Each row of the table is one of 13 crystals that contain oxygen. The columns hold volume per atom, maximum zone-centre phonon frequency without LO shift and minimum optical phonon frequency. These were obtained from calculations with SevenNet-0 in SevenNet 0.13.0.

```
crystal             volume per atom (Å³)  max. phonon at Γ, no LO shift (cm⁻¹)  min. optical phonon at Γ (cm⁻¹)
BaSr3O4 (Pm-3m)                   18.906                                 274.3                               84
SnPbBi2O6 (P4/mmm)                16.551                                 505.1                             -200
SrMnTeO6 (P312)                   14.034                                 633.4                              111
Na6AsPO8 (P23)                    13.981                                 960.5                              -43
MgIn2SnO6 (P-6m2)                 13.100                                 691.6                               61
Sc3InO6 (Pm)                      12.895                                 655.8                               97
AlGa2BiO6 (Cm)                    12.380                                 664.5                               58
GaCuSn2O6 (R3)                    11.824                                 603.5                               94
GaInO3 (R-3)                      11.595                                 608.4                              121
ZrHf2O6 (Immm)                    11.049                                 633.5                               86
TaNO (P2_1/c)                     10.919                                 729.6                               88
Li2V3MnO8 (R3m)                   10.871                                 613.8                             -175
Ti3VO8 (C2/m)                     10.632                                 735.0                              -75
```

The minimum optical phonon frequency does not follow the maximum zone-centre phonon frequency without LO shift in any clear way here. An imaginary phonon frequency is reported here with a negative sign. Such a frequency marks the structure as unstable in this form.